**Data set: density of states near the Fermi level and lattice parameter b of crystals of space group Pm that contain silicon**

For each of 10 crystals of space group Pm that contain silicon, the file records the density of states near the Fermi level and lattice parameter b as calculated with PBEsol using GPAW.

```
crystal      DOS within 0.2 eV of the Fermi level (states/eV per atom)   b (Å)
ZrHfTi2Si4                                                       0.283  3.6993
PtIrSiGe                                                         0.155  3.6001
TaNiSiGe                                                         0.422  2.9297
Zr2Ti2Si3Ge                                                      0.284  3.7240
Ti2Ta2Si3Ge                                                      0.439  2.9119
Pd2Pt2Si3Ge                                                      0.241  3.5709
Ni3PtSi2Ge2                                                      0.305  3.4717
CoPt3Si2Ge2                                                      0.290  3.5522
NiPd4PtSi3                                                       0.245  3.3722
Ti2Mo2Si3Ge                                                      0.479  2.9491
```

As a rule, though not without exception, a higher density of states near the Fermi level is accompanied by a smaller lattice parameter b in this set. Zr2Ti2Si3Ge and Pd2Pt2Si3Ge go against this tendency. The density of states near the Fermi level of Zr2Ti2Si3Ge is higher (0.284 states/eV per atom compared with 0.241 states/eV per atom), but its lattice parameter b, at 3.7240 Å, is larger than the 3.5709 Å of Pd2Pt2Si3Ge. At 0.479 states/eV per atom, the density of states near the Fermi level of Ti2Mo2Si3Ge is the highest in the table, whereas that of PtIrSiGe, at 0.155 states/eV per atom, is the lowest.